Calculated mean nearest-neighbour distance, density and formation energy of crystals that contain scandium

Using UPET 0.3.1 with PET-OMat-S, I obtained the mean nearest-neighbour distance, density and formation energy of 9 crystals that contain scandium, listed in the table below. Note on the mean atomic mass: it follows from the formula and does not depend on the calculations.

| crystal | mean nearest-neighbour distance (Å) | density (g/cm³) | mean atomic mass (u) | formation energy (eV/atom) |
|---|---|---|---|---|
| Sc2ZrNbAg4 (Pmm2) | 2.93 | 7.5 | 88 | -0.0057 |
| Sc2Sn2Se5 (Cm) | 2.73 | 5.0 | 80 | -1.0576 |
| Y3Sc3FeSbP (Pm) | 2.81 | 4.9 | 68 | -0.6432 |
| ScInSeS2 (P2/m) | 2.59 | 4.2 | 61 | -0.9688 |
| ScInCo6N2 (P4/mmm) | 2.08 | 7.9 | 54 | -0.1923 |
| ScInS3 (P6_3/mmc) | 2.56 | 3.6 | 51 | -1.1001 |
| Sc2GaBN4 (Pm) | 1.80 | 4.4 | 28 | -1.0541 |
| Sc3AlN4 (R-3m) | 2.19 | 4.2 | 27 | -1.7431 |
| ScAlN2 (Pm) | 2.10 | 4.1 | 25 | -1.5306 |

In general, the mean atomic mass is higher where the mean nearest-neighbour distance is larger, though not in every case. The tendency does not hold for Sc3AlN4 and ScInCo6N2. The mean nearest-neighbour distance of Sc3AlN4 is larger (2.19 Å, against 2.08 Å for ScInCo6N2). Its mean atomic mass is lower (27 u, against 54 u). The comparison of ScAlN2 with Sc2GaBN4 gives another exception. The mean nearest-neighbour distance of ScAlN2, 2.10 Å, is larger than the 1.80 Å of Sc2GaBN4, whereas the mean atomic mass of ScAlN2, 25 u, is lower than the 28 u of Sc2GaBN4. For ScInCo6N2 and ScAlN2 I obtain nearly equal mean nearest-neighbour distances (2.08 Å and 2.10 Å) but distinctly different mean atomic masses, namely 54 u and 25 u. The smallest mean nearest-neighbour distance in this set is that of Sc2GaBN4 (1.80 Å), and the largest is that of Sc2ZrNbAg4 (2.93 Å).